### Fermi velocity and degree of spin polarisation near the Fermi level of crystals of space group R-3m

We ran LDA calculations in VASP 6.6.1 for 7 crystals of space group R-3m. The table shows the resulting Fermi velocity and degree of spin polarisation near the Fermi level. The relaxed structures come from PBE. Mean atomic masses come from the formulas, not from the calculations.

```
crystal	mean Fermi velocity (×10⁵ m/s)	mean atomic mass (u)	degree of spin polarisation (%)
FeNi3	2.457	58	62.8
Ni3Pt	2.476	93	75.2
FeAg	3.638	82	68.3
MnCoS2	2.833	44	44.1
Ni3Sn	1.726	74	55.6
AlCo	3.210	43	12.0
Ni3Ru	2.267	69	26.9
```

Of all crystals here, Ni3Pt has the highest degree of spin polarisation near the Fermi level (75.2 %) and AlCo the lowest degree of spin polarisation near the Fermi level (12.0 %). Where the mean atomic mass is higher, the degree of spin polarisation near the Fermi level is usually higher too. Ni3Sn and FeNi3 break the trend. With 74 u, the mean atomic mass of Ni3Sn is higher than the 58 u of FeNi3. The degree of spin polarisation near the Fermi level of Ni3Sn is lower, though: 55.6 % against 62.8 %.